Each row of the table belongs to one of 10 crystals that contain copper and shows its degree of spin polarisation near the Fermi level, Fermi velocity and maximum atomic spin moment, as FLEUR calculates them with PBE. The crystal structures come from an earlier relaxation with PBEsol.

| crystal | structure | degree of spin polarisation (%) | mean Fermi velocity (×10⁵ m/s) | max. spin moment of an atom (μB) |
|---|---|---|---|---|
| CoCuPt | half-Heusler | 74 | 2.28 | 1.92 |
| Co2CuAg | P-6m2 | 68 | 3.30 | 1.71 |
| CoCu2Ag | R-3m | 53 | 4.30 | 1.66 |
| Co2Cu | CdI2 type | 54 | 3.84 | 1.62 |
| CoCu3 | R-3m | 47 | 4.50 | 1.55 |
| CoCu3 | Pmmm | 62 | 3.07 | 1.49 |
| CoCu3 | Cmmm | 49 | 3.44 | 1.38 |
| GaCoNiCu | F-43m | 56 | 2.34 | 0.77 |
| CuAgRhRu | F-43m | 25 | 2.30 | 0.77 |
| NiCuIr | P3m1 | 12 | 2.83 | 0.43 |

- Across the table, the Fermi velocity and the maximum atomic spin moment vary without any evident connection.
- Compare CoCuPt and CuAgRhRu: the Fermi velocity is 2.28 ×10⁵ m/s and 2.30 ×10⁵ m/s, nearly equal, while the maximum atomic spin moment is 1.92 μB and 0.77 μB.
- The Fermi velocity ranges from 2.28 ×10⁵ m/s for CoCuPt to 4.50 ×10⁵ m/s for CoCu3 (R-3m).